Data set of crystals of space group Cm: shear modulus and density

For 17 crystals of space group Cm we calculated the shear modulus and density with SevenNet-0, using SevenNet, and collected the results in the table below. The mean atomic mass in the table is not a result of the calculations. It follows directly from the formula.

| crystal | shear modulus (GPa) | mean atomic mass (u) | density (g/cm³) |
|---|---|---|---|
| CrCo10W | 59 | 69 | 10.2 |
| Y2SiGeO7 | 49 | 36 | 4.2 |
| Y3ScZrHfO10 | 48 | 46 | 5.0 |
| Y2HfGeO7 | 37 | 49 | 5.3 |
| Zn3Be3Se2S4 | 35 | 42 | 3.8 |
| MgZn3Cd2O6 | 32 | 45 | 5.4 |
| AlGaInP3 | 31 | 51 | 3.7 |
| AlGa5As6 | 28 | 69 | 4.8 |
| Al2Ga3InAs4N2 | 23 | 59 | 5.0 |
| Si5Ge3Sn2 | 21 | 60 | 4.1 |
| Zn4TeSe3 | 19 | 78 | 5.2 |
| MgCd4HgSe3S3 | 14 | 84 | 5.0 |
| CoNi2RuSi8 | 13 | 42 | 5.1 |
| Hg2SeS | 11 | 128 | 7.3 |
| Zn2PbTe2Se | 8 | 112 | 5.8 |
| Ag2HgSiTe2SeO | 7 | 99 | 6.2 |
| KNaAg2Se2 | 6 | 73 | 4.3 |

- CrCo10W has the highest shear modulus in the table, at 59 GPa. The lowest shear modulus belongs to KNaAg2Se2, at 6 GPa.
- The mean atomic mass and the shear modulus mostly move in opposite directions: a higher mean atomic mass usually comes with a lower shear modulus.
- Compare CrCo10W with CoNi2RuSi8. Although CrCo10W has the higher mean atomic mass (69 u, against 42 u), its shear modulus of 59 GPa is higher than the 13 GPa of CoNi2RuSi8.
- The mean shear modulus is 45 GPa among the 3 crystals that contain yttrium and 22 GPa among the others.